For 10 single layers, electron affinity and band gap were calculated with r2SCAN in GPAW 26.7.0. The table sums up what came out. We did not relax the structures in this step. That had already been done with PBE.

| crystal | electron affinity (eV) | band gap (eV) |
|---|---|---|
| MgO | 1.7 | 3.509 |
| GaS | 3.8 | 2.800 |
| GaSe | 3.8 | 2.306 |
| Si4Sn2As3P3 | 3.9 | 1.887 |
| GaTe | 3.8 | 1.721 |
| ZrHf2S6 | 5.2 | 1.593 |
| CrI3 | 4.6 | 1.543 |
| ZrS2 | 5.3 | 1.528 |
| ZrPtS4 | 5.3 | 1.037 |
| Cu2ReBr6 | 4.9 | 0.933 |

Taking the 3 crystals that contain zirconium as one group, their mean electron affinity is 5.3 eV, while the rest of the table averages 3.8 eV. Sorting by band gap mostly sorts by electron affinity in reverse: crystals with a larger band gap generally show a smaller electron affinity. The trend breaks for ZrS2 and Cu2ReBr6. With 1.528 eV against 0.933 eV, the band gap of ZrS2 is larger, while its electron affinity of 5.3 eV is larger than the 4.9 eV of Cu2ReBr6.